Crystals that contain tellurium compared by lattice thermal conductivity at 300 K, formation energy and band gap

The table lists the lattice thermal conductivity at 300 K, formation energy and band gap of 9 crystals that contain tellurium, calculated with r2SCAN in the unnamed code.

```
crystal,lattice thermal conductivity at 300 K (W/(m K)),formation energy (eV/atom),band gap (eV)
Tl2CuAgTe4 (I-4),2.5,-0.1698,0.00
Hg5Te4Se (R3m),0.7,-0.1996,0.00
Ag2GeTe3 (Cmc2_1),0.8,-0.0867,0.29
ZnAg2GeTe4 (I-4),1.5,-0.2207,0.41
Cd5Te2Se3 (R3m),4.2,-0.6663,0.59
Ag2SiTe3 (Cmc2_1),0.8,-0.1008,0.82
Cd2TeSe (I-42d),4.7,-0.6578,1.03
MgHgTe2 (I-42d),1.0,-0.6164,1.24
MgZn3Te4 (P3m1),11.0,-0.6724,1.84
```

Crystals with a higher lattice thermal conductivity at 300 K mostly have a lower formation energy. Tl2CuAgTe4 runs against this: its lattice thermal conductivity at 300 K is higher than that of MgHgTe2 (2.5 W/(m K) against 1.0 W/(m K)), but its formation energy is higher (−0.1698 eV/atom against −0.6164 eV/atom). The lattice thermal conductivity at 300 K averages 1.4 W/(m K) over the 4 crystals that contain silver and 4.3 W/(m K) over all others. The lattice thermal conductivity at 300 K is highest for MgZn3Te4 (11.0 W/(m K)) and lowest for Hg5Te4Se (0.7 W/(m K)).